Calculated Debye temperature, shear modulus and effective electron mass of crystals that contain hafnium

The table lists Debye temperature, shear modulus and effective electron mass for 12 crystals that contain hafnium, all calculated with PBEsol in VASP 6.6.1.

```
crystal         structure  elastic Debye temperature (K)  shear modulus (GPa)  electron mass (mₑ)
HfSiGe2O8            Cmmm                            685               133.26                 0.3
BaSrHfTiO6          F-43m                            555               108.62                 0.6
Hf2GeSnO8            Cmmm                            532               106.11                 0.3
HfGeO4             I4_1/a                            524                99.52                 0.7
Hf3SnO8              Immm                            488               100.88                 0.5
SrHf2PbO6           Fm-3m                            456                97.89                 0.4
Hf3TiNi4Si4         P-43m                            449                95.50                 0.6
HfS2               Pca2_1                            323                47.39                 0.8
Ba2HfPbO6            I4/m                            321                46.87                 0.4
Hf4CoIr3Sb4         P-43m                            305                78.95                 1.8
HfPdSn       half-Heusler                            295                64.06                 0.5
Hf3Sn3N8               R3                            256                27.94                 0.3
```

HfSiGe2O8 shows the highest shear modulus here (133.26 GPa), Hf3Sn3N8 the lowest (27.94 GPa). As a rule, a higher shear modulus goes with a higher Debye temperature in this table. Compare Hf4CoIr3Sb4 with HfS2: Hf4CoIr3Sb4 has the higher shear modulus, 78.95 GPa against 47.39 GPa, and still its Debye temperature (305 K) is lower than that of HfS2 (323 K).

As with any calculation of this kind, there is no indication of whether all these crystals can be made. Some exist only on paper.